### Table of maximum atomic spin moments for crystals that contain strontium

Listed here are maximum atomic spin moments for 8 crystals that contain strontium. They were obtained from calculations with SIESTA 5.4.2 at the AM05 level. All calculations used geometries relaxed beforehand with r2SCAN. The mean atomic mass requires no calculation beyond the formula of each crystal.

```
crystal	structure	mean atomic mass (u)	max. spin moment of an atom (μB)
Sr2MnWO6	Fm-3m	51	4.23
SrMnSn	P4/nmm	87	3.89
Sr2LaRuO6	R-3	51	1.88
Sr2HfFeO6	Fm-3m	51	1.69
Sr2NiWO6	Fm-3m	51	1.58
SrRuO3	I4/mcm	47	1.05
Sr3Ru2O7	I4/mmm	48	0.95
Sr2VO4	I4/mmm	41	0.73
```

The largest maximum atomic spin moment in the table belongs to Sr2MnWO6 (4.23 μB), the smallest to Sr2VO4 (0.73 μB). The mean atomic mass and the maximum atomic spin moment broadly rise together: a higher mean atomic mass usually comes with a larger maximum atomic spin moment. SrMnSn and Sr2MnWO6 do not follow this tendency. SrMnSn has the higher mean atomic mass (87 u against 51 u), but its maximum atomic spin moment (3.89 μB) is smaller than that of Sr2MnWO6 (4.23 μB). Not all of these crystals are known to be obtainable, and calculations of this kind cannot settle this. Some exist only on paper.